15 films with (100) faces, minimum direct gap and ionisation energy. All values calculated with LDA in CP2K. All crystal structures come from a prior relaxation with r2SCAN.

| crystal | crystal structure | film | minimum direct gap (eV) | ionisation energy (eV) |
|---|---|---|---|---|
| KHF2(100) | I4/mcm | 5.6 Å | 6.986 | 8.787 |
| TiGeO4(100) | I-4m2 | 7.4 Å | 2.958 | 7.537 |
| GaB2N3(100) | Imm2 | 8.2 Å | 2.376 | 6.140 |
| Al2InP3(100) | Imm2 | 4.0 Å | 2.198 | 6.057 |
| GaAlN2(100) | Pca2_1 | 5.4 Å | 2.423 | 5.918 |
| Zn2CdSeS2(100) | I-4m2 | 7.9 Å | 1.708 | 5.898 |
| AlInP2(100) | P-4m2 | 10.0 Å | 1.312 | 5.453 |
| GaIn3Te2Se2(100) | C2 | 4.1 Å | 1.475 | 5.427 |
| Hg5TeSe4(100) | I-4m2 | 4.4 Å | 1.056 | 5.351 |
| Ga5As3P2(100) | Imm2 | 5.9 Å | 0.591 | 5.284 |
| Al2Ga3As5(100) | I-4m2 | 6.0 Å | 0.688 | 5.219 |
| AlGa4Sb5(100) | Imm2 | 4.4 Å | 1.271 | 5.041 |
| SiGe2(100) | Imma | 4.0 Å, H-capped | 2.133 | 4.763 |
| Ga3In2SbAs4(100) | I-4m2 | 8.4 Å | 0.482 | 4.570 |
| YSc2InN4(100) | I4/mmm | 7.0 Å | 1.006 | 4.111 |

The largest minimum direct gap belongs to KHF2(100), at 6.986 eV. The smallest belongs to Ga3In2SbAs4(100), at 0.482 eV. In most cases, the larger the minimum direct gap, the higher the ionisation energy.

Compare SiGe2(100) and Hg5TeSe4(100): minimum direct gap 2.133 eV against 1.056 eV, ionisation energy 4.763 eV against 5.351 eV. Here the larger minimum direct gap comes with an ionisation energy that is lower. Of the crystals listed, 3 contain arsenic. Their mean minimum direct gap is 0.587 eV, against 2.242 eV for the others.